Minimum optical phonon frequency, bulk modulus, Young's modulus and formation energy of crystals that contain nickel

Listed here are 9 crystals that contain nickel together with their minimum optical phonon frequency, bulk modulus, Young's modulus and formation energy, which were obtained from PET-OMat-S calculations in UPET.

```json
[
  {"crystal": "NiAgAu4Sn6", "structure": "P3m1", "min. optical phonon at Γ (cm⁻¹)": 29, "bulk modulus (GPa)": 70.0, "Young's modulus (GPa)": 54.94, "formation energy (eV/atom)": -0.1686},
  {"crystal": "NiSeS", "structure": "P2_1/c", "min. optical phonon at Γ (cm⁻¹)": 85, "bulk modulus (GPa)": 87.4, "Young's modulus (GPa)": 97.53, "formation energy (eV/atom)": -0.2139},
  {"crystal": "CoNiMoSi6", "structure": "Imm2", "min. optical phonon at Γ (cm⁻¹)": 116, "bulk modulus (GPa)": 149.5, "Young's modulus (GPa)": 145.21, "formation energy (eV/atom)": -0.2423},
  {"crystal": "Al5Ni2Cu2Ir", "structure": "Cm", "min. optical phonon at Γ (cm⁻¹)": 95, "bulk modulus (GPa)": 140.0, "Young's modulus (GPa)": 175.96, "formation energy (eV/atom)": -0.4862},
  {"crystal": "Ni5Pd", "structure": "C2/m", "min. optical phonon at Γ (cm⁻¹)": 97, "bulk modulus (GPa)": 194.5, "Young's modulus (GPa)": 219.01, "formation energy (eV/atom)": 0.0372},
  {"crystal": "MnFeCoNi9", "structure": "Amm2", "min. optical phonon at Γ (cm⁻¹)": 106, "bulk modulus (GPa)": 177.1, "Young's modulus (GPa)": 234.70, "formation energy (eV/atom)": -0.0644},
  {"crystal": "Fe2CoNi5", "structure": "P4/mmm", "min. optical phonon at Γ (cm⁻¹)": 139, "bulk modulus (GPa)": 177.8, "Young's modulus (GPa)": 242.54, "formation energy (eV/atom)": -0.0768},
  {"crystal": "FeCoNiPt", "structure": "Pmmm", "min. optical phonon at Γ (cm⁻¹)": 130, "bulk modulus (GPa)": 179.1, "Young's modulus (GPa)": 245.06, "formation energy (eV/atom)": -0.1516},
  {"crystal": "Ni4Pt", "structure": "R-3m", "min. optical phonon at Γ (cm⁻¹)": 65, "bulk modulus (GPa)": 210.5, "Young's modulus (GPa)": 245.96, "formation energy (eV/atom)": 0.0303}
]
```

With 0.0372 eV/atom, Ni5Pd shows the highest formation energy in the table, while the lowest formation energy, −0.4862 eV/atom, belongs to Al5Ni2Cu2Ir. There is a general tendency for the bulk modulus to be higher where the formation energy is higher. An exception is NiAgAu4Sn6: its formation energy (−0.1686 eV/atom) is higher than that of CoNiMoSi6 (−0.2423 eV/atom), yet its bulk modulus, 70.0 GPa, is lower than that of CoNiMoSi6 (149.5 GPa).